Using GPAW at the PBE0@PBE level, we obtain the ionisation energy and band gap of 8 films with (110) faces, listed in the table. A relaxation with PBE precedes these calculations and fixes the structures.

```
crystal	crystal structure	film	ionisation energy (eV)	band gap (eV)
GaP(110)	zinc blende	11.7 Å	6.105	2.5
ZrSiO4(110)	I4_1/amd	4.7 Å	9.433	6.6
HfSnS4(110)	I4_1/a	6.6 Å	6.438	1.5
HfSnO4(110)	I4_1/amd	9.6 Å	8.826	4.3
SrCa2H2F4(110)	–	10 Å, H at the surface	7.005	6.3
ZnTe(110)	zinc blende	6.6 Å	6.173	3.2
GaAs(110)	zinc blende	4.1 Å	5.986	2.8
Pb5TeS4(110)	C2/m	8.2 Å	5.425	2.4
```

The ionisation energy and the band gap tend to move together: where the ionisation energy is higher, the band gap is usually larger too. HfSnS4(110) departs from this tendency. Its ionisation energy is higher than that of GaAs(110) (6.438 eV against 5.986 eV), but its band gap is smaller (1.5 eV against 2.8 eV). ZrSiO4(110) gives the largest band gap, 6.6 eV. At the other end, HfSnS4(110) gives 1.5 eV.